Listed below are 11 crystals of space group P3m1 that contain selenium with their elastic constant C13 and bulk modulus. These are calculated values, obtained with PET-OMat-S in UPET.

```
crystal      C13 (GPa)  bulk modulus (GPa)
Zn4Hg4SeS7          38                55.5
Mg3Zn5SeS7          37                60.8
Zn2Hg2SeS3          36                53.6
ZnCd5Se4S2          33                48.6
Cd2Hg6Se3S5         31                46.5
Hg8SeS7             31                47.0
MgCdHgSe3           29                43.6
Zn8Te3SeS4          29                53.9
ZnCd3Te2Se2         26                40.5
Zn2TeSe             24                46.7
Sn2PbTe2Se          22                29.1
```

- In the table, Mg3Zn5SeS7 has the highest bulk modulus and Sn2PbTe2Se the lowest bulk modulus, with values of 60.8 GPa and 29.1 GPa respectively.
- Crystals with a higher elastic constant C13 tend, on the whole, to have a higher bulk modulus as well.
- For ZnCd5Se4S2 and Zn8Te3SeS4 the tendency is reversed. The elastic constant C13 is 33 GPa for ZnCd5Se4S2 and 29 GPa for Zn8Te3SeS4, while the bulk modulus is 48.6 GPa and 53.9 GPa, so that the bulk modulus of ZnCd5Se4S2 is lower despite its higher elastic constant C13.

Whether each of these crystals can be made is not something these calculations reveal, and a number of them exist only on paper.